Crystals that contain barium: calculated mean nearest-neighbour distance, density and formation energy

The mean nearest-neighbour distance, density and formation energy given here for 6 crystals that contain barium are results of PET-OMat-S calculations run in UPET.

```
crystal,structure,mean nearest-neighbour distance (Å),density (g/cm³),formation energy (eV/atom)
BaLi2,P6/mmm,3.33,2.228,0.062
BaSrNi2S6,P-3m1,2.47,4.176,-0.875
Ba3Al3SiGe2,R32,2.87,4.311,-0.439
Ba2CuWSe6,I4/m,2.68,6.217,-0.845
BaLu2Zr,P-6m2,3.31,7.479,0.245
BaZrIr6Si4,P6/mmm,2.56,12.285,-0.627
```

The formation energy ranges from -0.875 eV/atom for BaSrNi2S6 to 0.245 eV/atom for BaLu2Zr. Most crystals with a larger mean nearest-neighbour distance also show a higher formation energy. Compared with BaLu2Zr, BaLi2 goes against the tendency. Its mean nearest-neighbour distance is larger (3.33 Å against 3.31 Å), but its formation energy is lower (0.062 eV/atom against 0.245 eV/atom).